# Computed band gaps for a set of crystals of space group P4/mmm

The table lists 8 crystals of space group P4/mmm with their band gaps, calculated with HSEsol in the unnamed code. Geometries: relaxed earlier with PBEsol. Values of mean atomic mass follow directly from the chemical formula.

\begin{tabular}{lrr}
\hline
crystal & band gap (eV) & mean atomic mass (u) \\
\hline
Ba2RuSnO6 & 0.00 & 59.04 \\
La2ScRuO6 & 0.00 & 51.98 \\
La2ScFeO6 & 0.00 & 47.46 \\
Sr2FeRuO6 & 0.00 & 42.81 \\
Ba2SrSn3O9 & 2.65 & 57.49 \\
BaCaTi2O6 & 3.25 & 36.91 \\
BaCaZr2O6 & 4.73 & 45.59 \\
BaCaHf2O6 & 5.19 & 63.04 \\
\hline
\end{tabular}

No tendency linking the band gap to the mean atomic mass can be made out from these values. With only one element changing down its group, the band gap increases throughout: BaCaTi2O6 3.25 eV, BaCaZr2O6 4.73 eV, BaCaHf2O6 5.19 eV.